### Computed distance to the site's neighbours and change in volume per atom for a set of point defects in crystals that contain copper

For 9 point defects in crystals that contain copper, the distance to the site's neighbours and change in volume per atom were calculated with EAM in LAMMPS 22 Jul 2025. The results follow.

```
crystal  crystal structure                      defect  mean distance to neighbours (Å)  change in volume (%)
CoCu5                P-3m1                      20% Pd                           2.6345                  5.84
CoCu                  R-3m                      25% Al                           2.5720                  5.17
CuAgPt                P3m1                      25% Au                           2.7471                  2.00
CuAu                P4/mmm                    6.25% Ag                           2.7873                  1.37
CoNiCu2              I-4m2                      20% Fe                           2.5262                  0.34
Cu5Pt                P-3m1                      20% Fe                           2.5705                  0.29
Cu                     fcc  Fe-doped, cell of 27 atoms                           2.5485                  0.10
Co2Cu3                R-3m                    12.5% Ni                           2.5314                 −0.11
CoCu4                 C2/m                    4.17% Ni                           2.5412                 −0.27
```

The largest change in volume per atom in the table belongs to CoCu5 with 20% Pd (5.84 %), the smallest to CoCu4 with 4.17% Ni (−0.27 %). A larger change in volume per atom generally goes with a larger distance to the site's neighbours. The trend does not hold for CoCu5 with 20% Pd against CuAu with 6.25% Ag. Although CoCu5 with 20% Pd has a larger change in volume per atom, 5.84 % compared with 1.37 %, its distance to the site's neighbours of 2.6345 Å is smaller than the 2.7873 Å of CuAu with 6.25% Ag. CoNiCu2 with 20% Fe and Fe-doped Cu form a further exception. Although CoNiCu2 with 20% Fe has a larger change in volume per atom (0.34 %, compared with 0.10 % for Fe-doped Cu), its distance to the site's neighbours is smaller: 2.5262 Å, compared with 2.5485 Å.